# Mean nearest-neighbour distance, band gap and maximum atomic spin moment of crystals that contain fluorine

Below are the mean nearest-neighbour distance, band gap and maximum atomic spin moment of 6 crystals that contain fluorine. We calculated them with LDA+U, using SIESTA 5.4.2. Bear in mind that the mean atomic mass is not a computed value. The formula fixes it.

\begin{tabular}{lrrrr}
\hline
crystal & mean nearest-neighbour distance (Å) & band gap (eV) & max. spin moment of an atom (μB) & mean atomic mass (u) \\
\hline
MnF2 (rutile) & 2.065 & 3.26 & 4.6 & 31.0 \\
FeF2 (rutile) & 1.978 & 2.11 & 3.7 & 31.3 \\
NiF2 (rutile) & 1.960 & 3.60 & 1.7 & 32.2 \\
VZnF5 (C2/c) & 1.913 & 2.11 & 1.9 & 30.2 \\
MgV2ZnF10 (C2) & 1.911 & 2.12 & 1.9 & 27.3 \\
MgVF5 (C2/c) & 1.911 & 2.12 & 1.9 & 24.3 \\
\hline
\end{tabular}

Crystals with a larger mean nearest-neighbour distance tend to have a higher mean atomic mass as well. The rule is not strict. Compare MnF2 and NiF2. MnF2 has the larger mean nearest-neighbour distance, 2.065 Å against 1.960 Å. But its mean atomic mass, 31.0 u, is lower than the 32.2 u of NiF2.